Calculations with PBE, carried out in FLEUR, provide the Fermi velocity and density of states near the Fermi level of the 8 crystals that contain zinc listed below. Prior to these calculations, all structures were relaxed with PBEsol. The mean atomic mass listed in the table is obtained from the formula and not from the calculations.

| crystal | structure | mean Fermi velocity (×10⁵ m/s) | mean atomic mass (u) | DOS within 0.2 eV of the Fermi level (states/eV per atom) |
|---|---|---|---|---|
| ZnCd | CsCl type | 14.3 | 88.89 | 0.36 |
| ZnSe | rock salt | 4.8 | 72.18 | 0.28 |
| ZnNi | CsCl type | 4.5 | 62.04 | 0.57 |
| CaLiZn2 | F-43m | 4.4 | 44.44 | 0.59 |
| TiZn2Pd | P4/mmm | 3.5 | 71.26 | 0.81 |
| ZnCo2C | Heusler | 1.9 | 48.81 | 0.73 |
| ZnCuO2 | P-4m2 | 1.6 | 40.23 | 0.91 |
| ErZn | CsCl type | 0.5 | 116.32 | 7.97 |

In general, crystals with a higher density of states near the Fermi level have a lower Fermi velocity, although the relation is not strict. The tendency is not followed by ZnCd and ZnSe. Here ZnCd has the higher density of states near the Fermi level, 0.36 states/eV per atom compared with 0.28 states/eV per atom, while its Fermi velocity of 14.3 ×10⁵ m/s is higher than the value of 4.8 ×10⁵ m/s for ZnSe. At 7.97 states/eV per atom, the density of states near the Fermi level of ErZn is the highest in this set. That of ZnSe, at 0.28 states/eV per atom, is the lowest.